# Worked example: maximum zone-centre phonon frequency without LO shift, band gap and density for crystals that contain strontium

The maximum zone-centre phonon frequency without LO shift, band gap and density of 9 crystals that contain strontium are given below. These values come from calculations with PBE+D3(BJ) in the unnamed plane-wave code. The mean atomic mass is not a calculated result. It follows directly from the chemical formula.

\begin{tabular}{lrrrr}
\hline
crystal & max. phonon at Γ, no LO shift (cm⁻¹) & band gap (eV) & mean atomic mass (u) & density (g/cm³) \\
\hline
SrPbAsI (Pmm2) & 178.08 & 0.2 & 124 & 4.56 \\
SrPbAsBr (Pmm2) & 180.24 & 0.3 & 112 & 4.42 \\
SrHgPBr (Pmm2) & 330.03 & 0.5 & 100 & 5.67 \\
SrSe2 (I4/mmm) & 253.61 & 0.6 & 82 & 4.78 \\
SrIF (P4/nmm) & 280.70 & 4.4 & 78 & 4.92 \\
SrZrBr2O2 (P4mm) & 520.92 & 2.2 & 62 & 5.08 \\
SrO (P4/nmm) & 372.81 & 3.2 & 52 & 5.16 \\
Sr2CaCu2Sb2O8 (I4/mmm) & 719.83 & 0.0 & 48 & 5.60 \\
Sr2CaCu2As2O8 (I4/mmm) & 724.58 & 0.0 & 41 & 5.12 \\
\hline
\end{tabular}

Sorting by the band gap does not put the maximum zone-centre phonon frequency without LO shift in any clear order. The two quantities appear unrelated here.